Volume per atom and density across a set of crystals of four elements

None of the values in this table are measured. The volume per atom and density of these 21 crystals of four elements come from vdW-DF-cx calculations carried out in SIESTA.

```
crystal     structure  volume per atom (Å³)  density (g/cm³)
HfTa2Nb2N5       R-3m                 10.84             12.2
CoAgPdSn           Pm                 15.83             10.3
ZrHfTiN3         Imm2                 11.06              9.0
MgZn2Hg3O6       P3m1                 14.50              8.1
LiLa4AuO8        Cmmm                 13.85              7.6
Sr2TaBiO6         R-3                 14.86              7.4
NbWTeS3          Pmm2                 20.32              6.8
YNi2B2C        I4/mmm                 10.67              6.2
Sr2CaWO6        Fm-3m                 14.02              5.9
HfMnBr2O2        Pmm2                 20.17              5.8
SrCaSn2O6       I-42m                 13.23              5.8
VWMoS6             Cm                 17.13              5.6
CuGeAsTe          R3m                 25.24              5.6
LaYC2I2            Cm                 25.79              5.4
GaCuI2Br2        C2/m                 27.92              5.4
Zn3Cd5Se7S        R3m                 26.47              5.3
VInP2Br2        P-6m2                 23.08              4.6
Na2V3TeS6       P-62m                 18.74              3.8
AlGaPN           P3m1                 15.91              3.7
Al4SbAs2P         R3m                 24.35              3.5
NaAlBrN           R3m                 23.54              2.5
```

Here density and volume per atom tend to go in opposite directions: where the density is higher, the volume per atom is mostly smaller. A counterexample is CuGeAsTe, which has a higher density than AlGaPN (5.6 g/cm³ against 3.7 g/cm³) and still a volume per atom that is larger (25.24 Å³ against 15.91 Å³).

CuGeAsTe is denser than AlGaPN even though it has the larger volume per atom. The reason is that its atoms are heavier on average, 84.67 u against 35.42 u. Density is mean atomic mass over volume per atom, so the heavier atoms more than make up for the extra room. The mean density is 3.2 g/cm³ for the 3 crystals that contain aluminium and 6.7 g/cm³ for all the others.